Computed densities across crystals that contain ruthenium

For 13 crystals that contain ruthenium, the densities shown below come from calculations with PBEsol, run in VASP. Unlike the other columns, the mean atomic mass needs no calculation, since the formula alone fixes it.

| crystal | structure | mean atomic mass (u) | density (g/cm³) |
|---|---|---|---|
| TiCo2RuSi8 | Pmmm | 41 | 4.98 |
| Ru2C3 | P6_3/mmc | 48 | 8.70 |
| Al3NiCuRu | P4mm | 51 | 6.65 |
| NbCrRu4N6 | P-3m1 | 53 | 9.23 |
| HfIrRu2O8 | P2/m | 58 | 8.89 |
| PtRuO4 | Cmmm | 60 | 9.42 |
| CoRu | P3m1 | 80 | 11.16 |
| PdPtRuSi3 | P4mm | 81 | 10.01 |
| Ti3Ru2Os | P-3m1 | 89 | 10.46 |
| RhRu5 | P-3m1 | 101 | 12.61 |
| LaZnRu2 | P6_3/mmc | 102 | 9.59 |
| Pd2Pt3RuSi3 | Amm2 | 109 | 12.77 |
| RuW | P4/mmm | 142 | 16.25 |

As a rule, mean atomic mass and density rise together in this table. The tendency has exceptions, among them LaZnRu2 and CoRu. Although the mean atomic mass of LaZnRu2 is higher, at 102 u against 80 u, its density is lower: 9.59 g/cm³ against 11.16 g/cm³. Despite the heavier atoms of LaZnRu2, its density falls below that of CoRu. The reason is that each of its atoms takes up 17.60 Å³, compared with 11.91 Å³ for CoRu. Some of these crystals exist only on paper, and calculations of this kind cannot show which of them can be made.